For 18 crystals that contain sulfur, the densities listed here come from calculations with PBE, carried out in Quantum ESPRESSO 7.5. One column stands apart: the mean atomic mass is read off the formula, not obtained from the calculations.

```
crystal              mean atomic mass (u)  density (g/cm³)
LiTiS2 (R-3m)                          30              3.1
NaTiS2 (R-3m)                          34              3.0
GaW4S8 (F-43m)                         82              7.5
SrRuSO2 (P4/mmm)                       51              5.4
Pb3Te2S (P-3m1)                       151              7.8
AgGaS2 (I-42d)                         60              4.5
Zn3SeS2 (P3m1)                         57              4.4
LuS (rock salt)                       104              8.9
Cu2AuAsSe2S2 (Cmm2)                    78              5.9
In2CuAgS4 (I-4)                        66              4.7
Na2H2SO (Pm)                           16              1.7
BaSrTi2S6 (P4/mmm)                     51              3.8
La4SeSO4 (C2/m)                        73              5.9
In2CdS4 (spinel)                       67              4.7
Ge4SeS7 (R3m)                          49              4.0
Ga2S3 (Cc)                             47              3.4
Li4S3O (P3m1)                          17              2.0
Ti4CS (I-4m2)                          39              4.2
```

The highest density in the table belongs to LuS, at 8.9 g/cm³, while Na2H2SO sits at the other end with 1.7 g/cm³. Broadly speaking, a higher density goes hand in hand with a higher mean atomic mass in this table.

SrRuSO2 and AgGaS2 go against the tendency: SrRuSO2 has the higher density of the two (5.4 g/cm³ against 4.5 g/cm³), while its mean atomic mass is lower (51 u against 60 u). Density is mean atomic mass divided by volume per atom, so heavier atoms do not guarantee a denser crystal if they are spread out enough. That is what happens with AgGaS2: its volume per atom is 22.2 Å³, while that of SrRuSO2 is 15.6 Å³.